# Crystals that contain manganese: density of states near the Fermi level and degree of spin polarisation near the Fermi level

What follows is a table of 7 crystals that contain manganese. The density of states near the Fermi level and degree of spin polarisation near the Fermi level given for each were calculated in VASP with r2SCAN+rVV10. All crystal structures were first relaxed with a different method, namely PBEsol, and then used in these calculations.

```
crystal,structure,DOS within 0.2 eV of the Fermi level (states/eV per atom),degree of spin polarisation (%)
MnWAsP,P3m1,0.433,13.3
NbMnSi,P-62m,0.857,35.5
SrMnCO2,P4/mmm,0.161,39.8
MnFe2Co2,Immm,0.653,49.2
Mn2AlCu,Pmmm,0.609,53.1
Mn2AlB2,Cmmm,0.315,54.1
MnFeCo2Ni4,P-4m2,0.660,56.8
```

One looks in vain here for a clear link between the degree of spin polarisation near the Fermi level and the density of states near the Fermi level. Compare Mn2AlCu and Mn2AlB2, whose degree of spin polarisation near the Fermi level values, 53.1 % and 54.1 %, nearly coincide. The density of states near the Fermi level is 0.609 states/eV per atom for Mn2AlCu and 0.315 states/eV per atom for Mn2AlB2, a clear difference.